This table contains calculated density, volume per atom and formation energy for 16 crystals that contain lithium. Method: SevenNet-l3i5. Program: SevenNet.

```
crystal               density (g/cm³)  volume per atom (Å³)  formation energy (eV/atom)
Li2Y (cubic Laves)                2.5                  23.2                      0.0881
Li2As3 (C2/m)                     3.5                  22.7                     -0.3285
LiGaSeS (I2_12_12_1)              3.5                  22.2                     -0.9694
LiRuSn4 (I4/mcm)                  7.6                  21.2                     -0.2534
LiAlNi4Se8 (F-43m)                5.5                  19.5                     -0.3962
LiZrNbAg (Pmm2)                   6.7                  18.4                      0.2270
LiAl (Fd-3m)                      1.8                  16.0                     -0.1984
NaLiC2 (Imm2)                     1.4                  15.5                      0.1116
LiAu2F6 (P321)                    6.4                  14.8                     -1.3658
Li2Au3F6 (C2/m)                   7.6                  14.3                     -1.4176
LiGa2Ru (Heusler)                 7.3                  14.0                     -0.3574
Na2LiSbO4 (P-6m2)                 3.7                  13.3                     -1.3149
Li2TaNbO6 (Fm-3m)                 5.1                  12.5                     -2.4415
Na2LiAsO4 (P-6m2)                 3.3                  12.1                     -1.2813
LiTaO3 (R-3)                      6.7                  11.6                     -2.6785
Li2GeO3 (Cmc2_1)                  3.4                  11.1                     -1.9760
```

- A larger volume per atom mostly goes with a higher formation energy in this set.
- An exception is LiGaSeS: its volume per atom is larger than that of NaLiC2 (22.2 Å³ against 15.5 Å³), but its formation energy is lower (-0.9694 eV/atom against 0.1116 eV/atom).
- Volume per atom: 22.7 Å³ (Li2As3) against 18.4 Å³ (LiZrNbAg). Formation energy: -0.3285 eV/atom (Li2As3) against 0.2270 eV/atom (LiZrNbAg). Here too the volume per atom of Li2As3 is larger and its formation energy is lower, contrary to the tendency.
- Mean volume per atom: 12.1 Å³ for the 5 crystals that contain oxygen, 18.3 Å³ for the rest.